Transverse speed of sound and minimum optical phonon frequency of crystals of space group Pm from calculation

This table holds calculated values, not measured ones: the transverse speed of sound and minimum optical phonon frequency of 15 crystals of space group Pm, obtained with PET-OMat-S in UPET 0.3.1.

```
crystal	transverse speed of sound (km/s)	min. optical phonon at Γ (cm⁻¹)
CrMo3CN3	4.6	190.46
Si5PbN8	4.4	74.25
Y3Al3In2N8	3.3	82.84
Si3Ge3Sn2	2.9	31.70
NiPt2IrSi4	2.7	63.90
Ni2IrSi2Ge	2.7	81.46
AlGa3SbAs3	2.7	46.36
AlIn2AsN4	2.7	67.50
Hf2VNiSi4	2.6	85.45
Pd3PtSi4	2.6	61.61
ZrHfSn2O8	2.2	46.68
Mg2BeCd2HgSe6	1.8	24.69
Cd4Te2SeS	1.6	25.00
Y4AlGaSb6	1.4	27.09
GaCuTeS	1.3	40.33
```

As a tendency, the minimum optical phonon frequency and the transverse speed of sound rise together in this table. Compare Hf2VNiSi4 with Si3Ge3Sn2. Although Hf2VNiSi4 has the higher minimum optical phonon frequency, 85.45 cm⁻¹ against 31.70 cm⁻¹, its transverse speed of sound of 2.6 km/s is lower than that of Si3Ge3Sn2, 2.9 km/s. Of the crystals in the table, 4 contain nitrogen. Their mean minimum optical phonon frequency is 103.76 cm⁻¹, while the others average 48.57 cm⁻¹. Of all the crystals here, CrMo3CN3 has the highest minimum optical phonon frequency (190.46 cm⁻¹), while Mg2BeCd2HgSe6 has the lowest (24.69 cm⁻¹).